## Calculated minimum direct gap, ionisation energy and electron affinity of films that contain silicon

The table lists 15 films that contain silicon with their minimum direct gap, ionisation energy and electron affinity, all calculated with HSE06 in VASP 6.6.1.

```
crystal          crystal structure             film  minimum direct gap (eV)  ionisation energy (eV)  electron affinity (eV)
SiO2(101)                   rutile            9.0 Å                     6.13                   8.185                    2.06
ZnSiO3(11-20)                  R-3            9.5 Å                     4.77                   8.258                    3.49
GaSiO3(10-11)                P-31m           10.1 Å                     4.77                   7.841                    3.08
SiGeN2O(010)                    Cc            5.6 Å                     3.58                   7.177                    3.67
LiInSi2O6(001)                C2/c            7.6 Å                     3.29                   7.081                    3.80
CdSiN2(010)                 Pna2_1           16.7 Å                     3.05                   6.205                    3.48
Cu2SiS3(100)                Cmc2_1           16.2 Å                     3.03                   5.879                    3.16
SiSn(10-10)                  P-3m1  3.7 Å, H-capped                     2.34                   5.279                    3.01
CdAg2SiTe4(100)              I-42m            6.3 Å                     2.26                   5.618                    3.37
AlSiP3(001)                   Pnma            6.1 Å                     2.12                   5.609                    3.72
Ag2SiSe3(100)               Cmc2_1           18.0 Å                     2.02                   5.952                    3.99
Ag2SiTe3(010)               Cmc2_1           11.4 Å                     1.61                   5.525                    4.01
Cu2SiSeS2(010)                Imm2           22.0 Å                     1.43                   5.276                    3.87
SiN2(110)                     Pa-3            4.7 Å                     1.27                   5.759                    4.73
Sr3SiO(100)                   Pnma           14.1 Å                     0.42                   1.917                    1.50
```

The minimum direct gap and the ionisation energy tend to go together. A larger minimum direct gap usually comes with a higher ionisation energy. SiSn(10-10) and SiN2(110) go the other way. Although the minimum direct gap of SiSn(10-10) is larger (2.34 eV versus 1.27 eV), its ionisation energy of 5.279 eV is lower than the 5.759 eV found for SiN2(110). The 6 crystals that contain oxygen have a mean minimum direct gap of 3.83 eV, the others one of 2.13 eV.